Using UPET with PET-OMat-S, we obtained the lattice parameter a and density of 9 crystals of space group I-42m that contain antimony, listed below. We list the mean atomic mass for reference. It follows from the formula.

```
crystal      a (Å)  mean atomic mass (u)  density (g/cm³)
Al2GaInSb4  6.3348                  90.7            4.763
Ga3InSb4    6.3258                 101.4            5.335
Al3GaSb4    6.2274                  79.7            4.384
Cu3SbTe4    6.1258                 102.8            5.979
Cu3SbSe4    5.7221                  78.5            5.602
Ga3SbP4     5.7040                  56.9            4.037
LiZr4CuSb6  5.5980                  97.2            7.128
RbV2SbO6    5.5582                  40.5            5.593
Cu3SbS4     5.4221                  55.1            4.610
```

As a general tendency, the lattice parameter a is larger in crystals whose mean atomic mass is higher. The trend does not hold for Cu3SbTe4 and Al2GaInSb4. Although Cu3SbTe4 has the higher mean atomic mass (102.8 u versus 90.7 u), its lattice parameter a of 6.1258 Å is smaller than the 6.3348 Å of Al2GaInSb4.